# Computed values for crystals of space group P-3m1: bulk modulus and density of states near the Fermi level

The following table contains the bulk modulus and density of states near the Fermi level of 10 crystals of space group P-3m1. None of the values are measured. They were obtained from calculations with rVV10 in the unnamed plane-wave code.

```
crystal	bulk modulus (GPa)	DOS within 0.2 eV of the Fermi level (states/eV per atom)
YI	27.11	1.45
ReTeSe	38.97	0.82
PtSnTe4	48.66	0.53
Ga2CuS4	44.22	0.39
In2Ge2Te5	33.92	0.28
Ga2CoS4	47.09	0.24
In2Ge2S5	40.38	0.22
MnGa2S4	40.85	0.18
Ga2CCl2	48.31	0.12
Ge2Sb2Te5	37.57	0.11
```

Of all the entries, YI shows the lowest bulk modulus and PtSnTe4 the highest, with values of 27.11 GPa and 48.66 GPa respectively. In this table, the density of states near the Fermi level and the bulk modulus show no clear relation to each other. Averaged over the 4 crystals that contain gallium, the bulk modulus is 45.12 GPa. For the remaining crystals the mean is 37.77 GPa.